The table below gives the volume per atom and width of the top valence band of 7 crystals of two elements, which I calculated with r2SCAN+rVV10 in the unnamed plane-wave code.

| crystal | structure | volume per atom (Å³) | top valence band width (eV) |
|---|---|---|---|
| MoTe2 | 2H-MoS2 type | 25.68 | 1.1 |
| Bi2Te3 | tetradymite | 35.01 | 1.3 |
| Sb2Te3 | tetradymite | 32.82 | 1.5 |
| SnS | GeS type | 24.57 | 1.7 |
| InSe | P-6m2 | 29.45 | 1.8 |
| BaH2 | P-3m1 | 16.90 | 2.8 |
| BN | P6_3/mmc | 8.83 | 3.3 |

Where the volume per atom is larger, the width of the top valence band tends to be smaller. The tendency does not hold for Sb2Te3 and MoTe2. Although Sb2Te3 has the larger volume per atom, 32.82 Å³ compared with 25.68 Å³, its width of the top valence band of 1.5 eV is larger than the 1.1 eV of MoTe2.